Density of states near the Fermi level, maximum atomic spin moment and degree of spin polarisation near the Fermi level calculated for crystals that contain selenium

We calculated the density of states near the Fermi level, maximum atomic spin moment and degree of spin polarisation near the Fermi level of 13 crystals that contain selenium with r2SCAN, using VASP, and collect the results in the table below. The structures entering the calculations were taken from an earlier relaxation with PBEsol.

```
crystal,DOS within 0.2 eV of the Fermi level (states/eV per atom),max. spin moment of an atom (μB),degree of spin polarisation (%)
Mn4PbTe4Se (R3m),0.148,4.5,65.9
CrCuTeSe (P3m1),0.204,3.3,70.3
CdCoSe2 (R3m),0.204,2.4,27.0
CrGe2Se3 (Immm),0.248,3.8,99.5
KVSeO (Pmm2),0.257,1.9,99.8
Ba2TiMnSe6 (P-3m1),0.273,3.1,3.3
CrPb2TeSe2 (P3m1),0.293,3.4,2.8
Cr2GaCuSe6 (R3),0.347,2.9,50.8
VAgSeO (Pmm2),0.357,1.9,88.3
TiTlSeO (Pmm2),0.360,0.4,46.6
HfVSe4 (Cmmm),0.428,1.6,73.7
Fe3Se4 (C2/m),0.543,1.9,26.7
V2SeO2 (I4_1md),0.603,1.5,67.7
```

Of all entries, the density of states near the Fermi level is highest for V2SeO2, at 0.603 states/eV per atom, and lowest for Mn4PbTe4Se, at 0.148 states/eV per atom. For the majority of entries, a crystal whose density of states near the Fermi level is higher than that of another has a smaller maximum atomic spin moment. For CrPb2TeSe2 and CdCoSe2 the trend is reversed: CrPb2TeSe2 has the higher density of states near the Fermi level of the two (0.293 states/eV per atom against 0.204 states/eV per atom), while its maximum atomic spin moment is larger (3.4 μB against 2.4 μB). For the 3 crystals that contain tellurium, we obtain a mean density of states near the Fermi level of 0.215 states/eV per atom, while the rest average 0.362 states/eV per atom.